### Density of states near the Fermi level and distance to the site's neighbours of point defects in crystals that contain tin

Calculations with PBEsol, run in GPAW, supplied the density of states near the Fermi level and distance to the site's neighbours of the 10 point defects in crystals that contain tin collected in the table below.

\begin{tabular}{lrrrr}
\hline
crystal & crystal structure & defect & DOS within 0.4 eV of the Fermi level (states/eV per atom) & mean distance to neighbours (Å) \\
\hline
Si2GeSnC2 & Cm & 25\% B & 0.1 & 2.0483 \\
Ge4SnC & P3m1 & Ga-doped, cell of 24 atoms & 0.2 & 2.4171 \\
Si4SnC & P3m1 & O-doped, −1.6\% biaxial strain in the (0001) plane, cell of 24 atoms & 0.2 & 2.4914 \\
Ge4Sn & R3m & As-doped, cell of 30 atoms & 0.1 & 2.5026 \\
Si3Ge2SnC2 & P3m1 & Bi-doped, cell of 32 atoms & 0.1 & 2.5527 \\
Cu3Sn & P6\_3/mmc & 16.7\% Co & 0.5 & 2.6634 \\
LiPd2Sn & Heusler & Fe-doped, cell of 32 atoms & 0.4 & 2.6695 \\
CuAg2Sn & Pmmn & 25\% In & 0.3 & 2.8728 \\
Zr10AlGaSn6 & P-31m & 10\% Hf & 0.6 & 3.0008 \\
Ag2AuSn & P3m1 & 25\% Cd & 0.3 & 3.1052 \\
\hline
\end{tabular}

Si2GeSnC2 with 25% B has the smallest distance to the site's neighbours in the table (2.0483 Å), and Ag2AuSn with 25% Cd the largest (3.1052 Å). Broadly speaking, a higher density of states near the Fermi level goes hand in hand with a larger distance to the site's neighbours in this table. Not every crystal follows suit. Although Ga-doped Ge4SnC exceeds Bi-doped Si3Ge2SnC2 in density of states near the Fermi level, with 0.2 states/eV per atom against 0.1 states/eV per atom, its distance to the site's neighbours of 2.4171 Å is smaller than that of Bi-doped Si3Ge2SnC2, which is 2.5527 Å. Taken as a group, the 4 crystals that contain carbon reach an average distance to the site's neighbours of 2.3774 Å, whereas the rest average 2.8024 Å.